For 6 crystals that contain lead, minimum direct gaps were calculated with WC using FLEUR. The results are given below. The crystal structures were relaxed with LDA beforehand. Mean atomic mass is given for reference and is fixed by the formula of each crystal.

```
crystal       structure  mean atomic mass (u)  minimum direct gap (eV)
PbF2           fluorite                 81.73                      4.5
PbClF      half-Heusler                 87.22                      4.1
BaHf2PbO6          Amm2                 79.75                      3.9
CdPbS2             P3m1                 95.93                      1.8
CsPbBr2Cl        P4/mmm                107.07                      1.2
SnPbTe2            R-3m                145.28                      0.2
```

A larger minimum direct gap mostly goes with a lower mean atomic mass in this table. Compared with BaHf2PbO6, PbF2 has a larger minimum direct gap (4.5 eV against 3.9 eV) but a higher mean atomic mass (81.73 u against 79.75 u), contrary to the tendency. The largest minimum direct gap in the table belongs to PbF2 (4.5 eV), the smallest to SnPbTe2 (0.2 eV).